## Results for crystals that contain titanium, bulk modulus, formation energy and Debye temperature

I calculated the bulk modulus, formation energy and Debye temperature of 7 crystals that contain titanium with MACE-MPA-0 in MACE 0.3.16. The results are in the table.

```
crystal,bulk modulus (GPa),formation energy (eV/atom),elastic Debye temperature (K)
Ti3Au (Cu3Au type),137,-0.233,202.51
Ti2SiGe (P2_1/c),145,-0.669,504.49
ZrTiGe (Cmcm),117,-0.673,398.85
HfTiSiGe (P2_1/m),148,-0.706,425.85
Hf2Ti2NbN5 (Imm2),262,-1.625,530.63
Ti3TaO8 (Pmmm),193,-3.113,593.16
TiO2 (Pbca),184,-3.194,650.56
```

Crystals with a higher Debye temperature mostly have a higher bulk modulus as well, though not without exceptions. Compare TiO2 with Hf2Ti2NbN5: Debye temperature 650.56 K against 530.63 K, bulk modulus 184 GPa against 262 GPa. The Debye temperature of TiO2 is higher, and still its bulk modulus is lower. Of the crystals, 3 contain germanium. Their mean bulk modulus is 137 GPa, that of the others 194 GPa.